Here we look at 8 aluminium vacancies. For each one, the density of states near the Fermi level and defect formation energy were computed with r2SCAN, using VASP, and the results are collected in the table.

```
crystal      crystal structure                                                      defect  DOS within 0.4 eV of the Fermi level (states/eV per atom)  defect formation energy (eV)
Al6Co3NiRu2               Pmmm  Al vacancy (next to 6 Al, 4 Co and 4 Ru), cell of 23 atoms                                                        0.6                          4.42
Ti2NbAl9                  C2/m                  Al vacancy (site 2 of 4), cell of 23 atoms                                                        0.5                          2.98
Al4CuRu                   R-3m                  Al vacancy (4-fold site), cell of 23 atoms                                                        0.4                          2.58
TiTaAl6                 P4/mmm        Al vacancy (next to 8 Al and 4 Ta), cell of 31 atoms                                                        0.4                          2.44
ThAl2                   P6/mmm                                Al vacancy, cell of 35 atoms                                                        0.4                          2.03
Al7Cu                     C2/m                  Al vacancy (site 4 of 4), cell of 31 atoms                                                        0.4                          0.76
ThLuAl6                  P-6m2                 Al vacancy (12-fold site), cell of 23 atoms                                                        0.3                          1.71
Al2Ga4PN5                 P3m1                  Al vacancy (next to 1 N), cell of 35 atoms                                                        0.1                          0.70
```

For density of states near the Fermi level, the table runs from 0.1 states/eV per atom for the Al vacancy in Al2Ga4PN5 up to 0.6 states/eV per atom for the Al vacancy in Al6Co3NiRu2. There is a tendency here, though not a strict law. A higher defect formation energy generally goes with a higher density of states near the Fermi level. Not every pair follows this rule. The Al vacancy in ThLuAl6 has a higher defect formation energy than the Al vacancy in Al7Cu (1.71 eV against 0.76 eV), yet its density of states near the Fermi level is lower: 0.3 states/eV per atom against 0.4 states/eV per atom. We treat the defects as neutral, and their energies are given for atoms exchanged with the pure elements.